The gap between filled and empty levels and defect formation energy of 6 point defects in crystals that contain antimony are shown below. They were computed with VASP 6.6.1 at the r2SCAN+D3(BJ) level.

```
crystal     crystal structure                                             defect  gap between filled and empty levels (eV)  defect formation energy (eV)
Bi2Sb4Te9                  Cm         Te vacancy (site 6 of 9), cell of 29 atoms                                       0.3                           1.8
BiSb3Te5Se                R3m         Sb vacancy (site 3 of 3), cell of 29 atoms                                       0.0                           1.8
BiSb3Te6                   Cm         Te vacancy (site 5 of 6), cell of 29 atoms                                       0.5                           1.6
SbS                     P-3m1         Sb vacancy (site 1 of 3), cell of 35 atoms                                       0.0                           1.0
Bi3SbTe6                   Pm  Sb-on-Te antisite (site 3 of 6), cell of 30 atoms                                       0.0                           0.9
BiSb5Te9                   Cm  Bi-on-Sb antisite (site 4 of 5), cell of 30 atoms                                       0.4                          −0.3
```

The gap between filled and empty levels does not follow the defect formation energy in any clear way here.